## Crystals that contain indium: lattice thermal conductivity at 300 K and Grüneisen parameter

For 12 crystals that contain indium, the lattice thermal conductivity at 300 K and Grüneisen parameter were calculated with PBEsol in Quantum ESPRESSO 7.5 and collected in the table below.

| crystal | structure | lattice thermal conductivity at 300 K (W/(m K)) | Grüneisen parameter at 300 K |
|---|---|---|---|
| InAlN2 | P3m1 | 90 | 0.768 |
| InAlN2 | R3m | 79 | 0.817 |
| ScInN2 | R3m | 59 | 0.703 |
| ScInN2 | P3m1 | 58 | 0.580 |
| AlInP2 | P-4m2 | 35 | 0.534 |
| InAgO2 | R-3m | 18 | 1.052 |
| InB3N4 | P-43m | 16 | 1.371 |
| NaInO2 | R-3m | 10 | 1.448 |
| ScAlInN3 | P3m1 | 9 | 1.923 |
| YScInN3 | P3m1 | 9 | 1.923 |
| AlIn2N3 | P-3m1 | 8 | 2.109 |
| GaInN2 | R-3m | 5 | 2.480 |

Crystals with a higher lattice thermal conductivity at 300 K tended to have a smaller Grüneisen parameter. An exception was InAlN2 (P3m1): its lattice thermal conductivity at 300 K of 90 W/(m K) was higher than the 35 W/(m K) of AlInP2, yet its Grüneisen parameter, 0.768, was larger than that of AlInP2, 0.534. InAlN2 (R3m) and ScInN2 (P3m1) likewise did not follow the tendency: with 79 W/(m K) against 58 W/(m K), InAlN2 (R3m) had the higher lattice thermal conductivity at 300 K, while its Grüneisen parameter was larger, at 0.817 against 0.580 for ScInN2 (P3m1). The largest Grüneisen parameter was calculated for GaInN2, at 2.480, and the smallest Grüneisen parameter for AlInP2, at 0.534.